## Crystals of four elements: computed minimum direct gap and volume per atom

The calculations covered 14 crystals of four elements. They were done in SIESTA 5.4.2 with WC. The table records the minimum direct gap and volume per atom for each.

```
crystal	minimum direct gap (eV)	volume per atom (Å³)
LiGeBO4 (I-4)	4.73	10.1
Mg2GeSnO6 (C2/m)	1.88	10.3
MgCdC2O6 (R-3)	4.52	10.3
Ba2HfTiO6 (Fm-3m)	2.39	13.5
Ba2ZrTiO6 (P4mm)	2.38	13.8
BaSr2Zr3O9 (Cmmm)	3.43	14.3
BaSrZr2O6 (Fm-3m)	3.13	14.4
LaCuSO (P4/nmm)	1.70	16.4
NaLiCu2Se2 (P4mm)	0.37	17.6
Zr2HfTiS8 (P-42m)	0.56	19.5
Be2HgTe2Se (I-4m2)	0.85	23.6
ZnHgSeS (P3m1)	0.36	24.5
WSiSn2O8 (R3m)	1.87	27.3
MgPbTeSe (P3m1)	1.36	34.6
```

A larger volume per atom generally went with a smaller minimum direct gap. This was a tendency, not a strict rule. WSiSn2O8 went against this. Its volume per atom was larger than that of NaLiCu2Se2 (27.3 Å³ against 17.6 Å³). Yet its minimum direct gap was larger: 1.87 eV against 0.37 eV. Likewise, BaSr2Zr3O9 did not follow the pattern when set against Mg2GeSnO6. Its volume per atom was larger: 14.3 Å³ compared with 10.3 Å³. Its minimum direct gap was nevertheless larger: 3.43 eV compared with 1.88 eV. Of all the crystals, LiGeBO4 reached the largest minimum direct gap: 4.73 eV. ZnHgSeS had the smallest minimum direct gap: 0.36 eV. The mean minimum direct gap was 2.89 eV for the 9 crystals that contain oxygen. It was 0.70 eV for all other crystals. By volume per atom, LiGeBO4 and Mg2GeSnO6 were almost twins, with 10.1 Å³ and 10.3 Å³. By minimum direct gap they were not, with 4.73 eV and 1.88 eV.